We calculated the density, band gap and lattice parameter a of 9 crystals of space group P-43m that contain phosphorus with PBE, using CP2K, and collected the results in the table below. Band gaps calculated with PBE are usually smaller than measured ones. PBE usually gives volumes slightly larger than measured, and therefore densities slightly too low.

| crystal | density (g/cm³) | band gap (eV) | a (Å) |
|---|---|---|---|
| Al4SbP3 | 2.91 | 0.6 | 5.6911 |
| Al3InP4 | 2.99 | 1.8 | 5.6185 |
| AlGa3P4 | 3.57 | 1.6 | 5.5135 |
| Al4Sb3P | 3.77 | 0.7 | 6.0551 |
| SrLiIn3P4 | 3.85 | 0.3 | 6.2393 |
| Ga3BP4 | 3.89 | 1.1 | 5.2762 |
| Ga3InP4 | 4.17 | 1.0 | 5.6304 |
| Ga4Sb3P | 5.03 | 0.0 | 6.0634 |
| In4As3P | 5.10 | 0.0 | 6.1506 |

The data showed a general tendency for the band gap to be smaller where the lattice parameter a was larger. Against this tendency, the lattice parameter a of Al3InP4 (5.6185 Å) exceeded that of Ga3BP4 (5.2762 Å), while the band gap of Al3InP4, at 1.8 eV, was larger than that of Ga3BP4, at 1.1 eV.